We report here the outward shift of the neighbours, density of states near the Fermi level and defect formation energy of 10 hafnium vacancies, each calculated with PBEsol in VASP 6.6.1.

| crystal | crystal structure | defect | mean outward shift of neighbours (Å) | DOS within 0.4 eV of the Fermi level (states/eV per atom) | defect formation energy (eV) |
|---|---|---|---|---|---|
| HfIr3 | Cu3Au type | Hf vacancy, cell of 31 atoms | −0.078 | 0.869 | 6.598 |
| Hf2Ge | I4/mcm | Hf vacancy, cell of 23 atoms | −0.005 | 0.655 | 4.226 |
| Hf3Si2 | P4/mbm | Hf vacancy (6-fold site), cell of 29 atoms | −0.045 | 0.651 | 4.095 |
| Hf2TiSi6 | C222 | Hf vacancy, cell of 35 atoms | −0.052 | 0.435 | 4.254 |
| Zr2Hf2N3 | R3m | Hf vacancy (3-fold site), cell of 27 atoms | 0.059 | 0.419 | 3.412 |
| Hf4BC3 | Pm-3m | Hf vacancy (next to 6 C), cell of 31 atoms | 0.101 | 0.345 | 10.033 |
| Hf5NbAl2C4 | P3m1 | Hf vacancy (site 3 of 5), cell of 35 atoms | 0.104 | 0.320 | 5.608 |
| ZrHf4CN4 | R3m | Hf vacancy (site 2 of 4), cell of 29 atoms | 0.097 | 0.237 | 5.380 |
| Zr3HfCN3 | R3m | Hf vacancy, cell of 31 atoms | 0.120 | 0.234 | 3.579 |
| Hf2TiCN2 | P3m1 | Hf vacancy (next to 6 N), cell of 23 atoms | 0.097 | 0.195 | 3.673 |

Crystals with a larger outward shift of the neighbours tend to have a lower density of states near the Fermi level. Exceptions do occur. The Hf vacancy in Hf5NbAl2C4 has a larger outward shift of the neighbours than the Hf vacancy in Hf2TiCN2 (0.104 Å against 0.097 Å), yet its density of states near the Fermi level is higher (0.320 states/eV per atom against 0.195 states/eV per atom).

The 5 crystals that contain carbon have a mean density of states near the Fermi level of 0.266 states/eV per atom, compared with 0.606 states/eV per atom for the rest. Of all entries, the Hf vacancy in HfIr3 has the highest density of states near the Fermi level (0.869 states/eV per atom) and the Hf vacancy in Hf2TiCN2 the lowest (0.195 states/eV per atom).

For the neutral defects studied, energies are given relative to the pure elements, with which atoms are exchanged.